Transverse speed of sound, bulk modulus and band gap of crystals that contain strontium

The table lists the transverse speed of sound, bulk modulus and band gap of 12 crystals that contain strontium. We calculate all values with rev-vdW-DF2 in CP2K.

| crystal | structure | transverse speed of sound (km/s) | bulk modulus (GPa) | band gap (eV) |
|---|---|---|---|---|
| SrCaAsCl | Pmmm | 2.8 | 38.8 | 0.0 |
| SrGeO3 | cubic perovskite | 4.4 | 150.8 | 0.0 |
| SrZrN2 | R-3m | 4.4 | 153.6 | 0.2 |
| SrHfN2 | R-3m | 3.7 | 159.3 | 0.3 |
| SrSnO3 | cubic perovskite | 3.9 | 133.9 | 0.7 |
| SrAl2Te4 | I422 | 1.9 | 28.6 | 1.6 |
| SrTe | rock salt | 2.1 | 34.4 | 1.6 |
| SrZrO3 | cubic perovskite | 4.3 | 159.0 | 3.3 |
| Rb2Sr2I3Cl3 | Pmmm | 1.6 | 18.5 | 3.3 |
| SrO | rock salt | 3.5 | 88.5 | 3.4 |
| SrHfO3 | cubic perovskite | 3.8 | 167.7 | 3.8 |
| CsSrBrCl2 | P4mm | 1.7 | 19.6 | 4.5 |

SrHfO3 has the highest bulk modulus in the table (167.7 GPa), and Rb2Sr2I3Cl3 has the lowest bulk modulus (18.5 GPa). As a rule, the table shows a higher bulk modulus for crystals whose transverse speed of sound is higher. Compared with SrHfO3, SrGeO3 goes against the trend. It has a higher transverse speed of sound, 4.4 km/s instead of 3.8 km/s, and still its bulk modulus of 150.8 GPa is lower than the 167.7 GPa of SrHfO3. If we split the table, the 3 crystals that contain chlorine reach a mean bulk modulus of 25.6 GPa, and the rest reach 119.5 GPa.